# A table of density and band gap for crystals of two elements

For this exercise we took 11 crystals of two elements and calculated their density and band gap with rSCAN, using VASP. The results are in the table.

```
crystal            density (g/cm³)  band gap (eV)
NbN (I4_1md)                   8.0           0.53
AuBi (P4/mmm)                 14.2           0.00
PdP2 (Pa-3)                    5.9           0.15
SnO2 (Pbca)                    6.6           1.99
NbAl5 (P6_322)                 3.9           0.00
CrSi2 (P6_222)                 5.2           0.55
NiSb (rock salt)               8.5           0.00
Si7Ge (Pmm2)                   2.7           0.71
GaBi (rock salt)               8.8           0.00
LaPd5 (P6/mmm)                10.1           0.00
AlN (zinc blende)              3.3           3.95
```

When we sorted the crystals by density, the band gap mostly went the other way: where the density was higher, the band gap was usually smaller. The trend breaks for NbN and NbAl5. Although the density of NbN is higher (8.0 g/cm³, compared with 3.9 g/cm³ for NbAl5), the band gap of NbN is larger (0.53 eV, compared with 0.00 eV).